The values of maximum gap near the Fermi level and maximum shift of a host atom in the table come from PBEsol calculations in GPAW 26.7.0 on 11 point defects in crystals that contain silicon.

\begin{tabular}{lrrrr}
\hline
crystal & crystal structure & defect & max. gap near the Fermi level (eV) & max. shift of a host atom (Å) \\
\hline
SiGe2 & C2/m & Ge-on-Si antisite, +0.5\% biaxial strain in the (001) plane, cell of 36 atoms & 0.386 & 0.043 \\
SiGeO4 & P-42\_1m & Ge-on-Si antisite, cell of 24 atoms & 2.758 & 0.083 \\
Si9Ge & I-4m2 & Ge-on-Si antisite (site 4 of 5), cell of 50 atoms & 0.390 & 0.040 \\
Si7Ge & I-42m & F interstitial, cell of 33 atoms & 0.365 & 0.590 \\
Si3Ge & Pmm2 & Si-on-Ge antisite, +1\% biaxial strain in the (100) plane, cell of 32 atoms & 0.231 & 0.039 \\
SiGe & C2/m & Si-on-Ge antisite, −1\% biaxial strain in the (11-20) plane, cell of 36 atoms & 0.267 & 0.040 \\
TiSiC2 & R3m & O interstitial, cell of 29 atoms & 1.093 & 0.507 \\
Si5SnC6 & Cm & C-on-Si antisite (site 5 of 5), cell of 24 atoms & 0.672 & 0.232 \\
Si13Ge3 & Cm & H interstitial, cell of 33 atoms & 0.245 & 0.532 \\
Si3Ge3N8 & Imm2 & N interstitial, cell of 29 atoms & 0.257 & 0.489 \\
SiC & R3m & Si vacancy (site 3 of 5), cell of 39 atoms & 0.595 & 0.313 \\
\hline
\end{tabular}

At 0.590 Å, the maximum shift of a host atom of the F interstitial in Si7Ge exceeds that of every other crystal here, and at 0.039 Å, the maximum shift of a host atom of the Si-on-Ge antisite in Si3Ge falls below all the rest. Across the table, the maximum shift of a host atom gives no clear guide to the maximum gap near the Fermi level.